## Listing of volume per atom and lattice parameter b for crystals of space group Fmmm that contain lead

The volume per atom and lattice parameter b of 8 crystals of space group Fmmm that contain lead follow, all computed in GPAW 26.7.0 with PBEsol.

\begin{tabular}{lrr}
\hline
crystal & volume per atom (Å³) & b (Å) \\
\hline
Cs2Pb2Br3Cl3 & 37.8 & 11.4842 \\
MnHg2Pb2 & 25.2 & 8.8756 \\
MgSnPb & 25.7 & 9.9403 \\
Cd2SnPb5Te6Se2 & 30.1 & 12.5167 \\
AgSnPb & 24.0 & 9.8421 \\
Cd2Sn5PbTe6Se2 & 28.9 & 12.3326 \\
ZnPbTeSe & 27.1 & 8.4454 \\
CdSnPb & 26.3 & 10.3505 \\
\hline
\end{tabular}

Of all entries, Cd2SnPb5Te6Se2 has the largest lattice parameter b, 12.5167 Å, and ZnPbTeSe the smallest, 8.4454 Å. A larger lattice parameter b mostly goes with a larger volume per atom. Not every pair follows the rule. The lattice parameter b of MgSnPb is larger than that of ZnPbTeSe, 9.9403 Å against 8.4454 Å, yet its volume per atom, 25.7 Å³, is smaller than that of ZnPbTeSe, 27.1 Å³. The 3 crystals that contain cadmium have a mean lattice parameter b of 11.7333 Å, the rest 9.7175 Å. These calculations do not show whether all of these crystals can be made. Some exist only on paper.